Computed densities for a set of crystals that contain tantalum

We calculate the densities of 9 crystals that contain tantalum with PET-OMat-S, using UPET 0.3.1, and collect the results in the table below. The formula alone fixes the mean atomic mass, so this column does not come from the calculations.

| crystal | density (g/cm³) | mean atomic mass (u) |
|---|---|---|
| TaW2MoCN3 (P3m1) | 13.8 | 87.33 |
| Ta4Al3Co8Ag (I4/mmm) | 10.8 | 86.50 |
| TaMnAlNi (F-43m) | 10.0 | 80.39 |
| Ta2CrN3 (P-62m) | 11.7 | 75.99 |
| YTaC2 (R-3m) | 9.3 | 73.47 |
| TaO2 (P4_2/mnm) | 9.9 | 70.98 |
| Ta2Nb3MoC6 (P3m1) | 10.0 | 67.39 |
| TaVO4 (Cmmm) | 7.1 | 49.31 |
| TaNbFe2O8 (Imm2) | 6.1 | 42.79 |

As the mean atomic mass rises, the density tends to rise too. The tendency breaks for YTaC2 and Ta2Nb3MoC6. With 73.47 u against 67.39 u, the mean atomic mass of YTaC2 is higher, yet its density (9.3 g/cm³) is lower than that of Ta2Nb3MoC6 (10.0 g/cm³).

The larger volume per atom of YTaC2 explains why it is less dense than Ta2Nb3MoC6 despite its heavier atoms. Each atom of YTaC2 occupies 13.175 Å³, compared with 11.201 Å³ in Ta2Nb3MoC6. The density ranges from 6.1 g/cm³ for TaNbFe2O8 up to 13.8 g/cm³ for TaW2MoCN3. Split the table into the 3 crystals that contain oxygen and the rest. The mean density is 7.7 g/cm³ in the first group and 10.9 g/cm³ in the second.